## Computed values of gap between filled and empty levels, outward shift of the neighbours and maximum shift of a host atom for point defects in crystals that contain aluminium

This table contains 7 point defects in crystals that contain aluminium together with their gap between filled and empty levels, outward shift of the neighbours and maximum shift of a host atom. None of the values were taken from elsewhere, since I calculated all of them with PBEsol in Quantum ESPRESSO.

| crystal | crystal structure | defect | gap between filled and empty levels (eV) | mean outward shift of neighbours (Å) | max. shift of a host atom (Å) |
|---|---|---|---|---|---|
| Al2AsP | R3m | As vacancy, +1.2% biaxial strain in the (0001) plane, cell of 27 atoms | 0.00 | -0.26 | 0.3 |
| Al3SbAs2 | P3m1 | Al vacancy (next to 4 As), cell of 23 atoms | 0.00 | -0.19 | 0.2 |
| Al3In3Sb4P2 | P3m1 | P vacancy (site 2 of 2), cell of 35 atoms | 0.00 | -0.33 | 0.7 |
| Al2BN3 | – | Al vacancy, sheet, cell of 23 atoms | 0.18 | 0.21 | 0.2 |
| Al2Ga2As3P | Cm | As-on-P antisite, cell of 32 atoms | 1.00 | 0.07 | 0.1 |
| AlGa5N6 | Cm | Al-on-Ga antisite (site 1 of 5), cell of 36 atoms | 2.15 | -0.05 | 0.1 |
| AlBN2 | R3m | B-on-Al antisite, cell of 64 atoms | 2.89 | -0.20 | 0.2 |

If I only take the 3 crystals that contain nitrogen, the mean gap between filled and empty levels is 1.74 eV. The other crystals give a mean of 0.25 eV. The maximum shift of a host atom and the gap between filled and empty levels mostly move in opposite directions: when the maximum shift of a host atom is larger, the gap between filled and empty levels is usually smaller. For the B-on-Al antisite in AlBN2 and the As-on-P antisite in Al2Ga2As3P, the relation is reversed. The maximum shift of a host atom of the B-on-Al antisite in AlBN2 is larger (0.2 Å against 0.1 Å), but its gap between filled and empty levels is larger (2.89 eV against 1.00 eV).